## Crystals of four elements and their calculated degree of spin polarisation near the Fermi level, net spin moment per atom and density of states near the Fermi level

This table holds calculated values of the degree of spin polarisation near the Fermi level, net spin moment per atom and density of states near the Fermi level for 11 crystals of four elements, obtained with MS2 in VASP. Before these calculations, the crystal structures are relaxed with PBE.

| crystal | structure | degree of spin polarisation (%) | net moment per atom (μB) | DOS within 0.2 eV of the Fermi level (states/eV per atom) |
|---|---|---|---|---|
| CrFeNi3Pt3 | P-4m2 | 29.38 | 1.2 | 0.82 |
| LuCrFeO4 | R3m | 50.42 | 1.1 | 0.48 |
| MnAlNiSn | F-43m | 15.69 | 1.0 | 0.52 |
| VSiSnC | P3m1 | 36.00 | 0.8 | 0.33 |
| V3Ge2Sn2C3 | P3m1 | 18.26 | 0.6 | 0.56 |
| Ba2TaFeO6 | P4/mmm | 68.33 | 0.5 | 0.17 |
| InCoAu2Sn | P3m1 | 31.86 | 0.4 | 0.53 |
| Sr2ZrRuO6 | I4/m | 100.00 | 0.2 | 0.27 |
| Fe2RuBiO6 | R3 | 11.57 | 0.2 | 0.76 |
| ZnRePb2O6 | Fm-3m | 53.46 | 0.1 | 0.38 |
| TiSiSnC | P3m1 | 15.99 | 0.1 | 0.61 |

On the whole, the density of states near the Fermi level falls as the degree of spin polarisation near the Fermi level rises, with some exceptions. CrFeNi3Pt3 and MnAlNiSn go against this tendency: CrFeNi3Pt3 has the higher degree of spin polarisation near the Fermi level (29.38 % against 15.69 %), yet its density of states near the Fermi level is higher (0.82 states/eV per atom against 0.52 states/eV per atom). The density of states near the Fermi level ranges from 0.17 states/eV per atom for Ba2TaFeO6 to 0.82 states/eV per atom for CrFeNi3Pt3.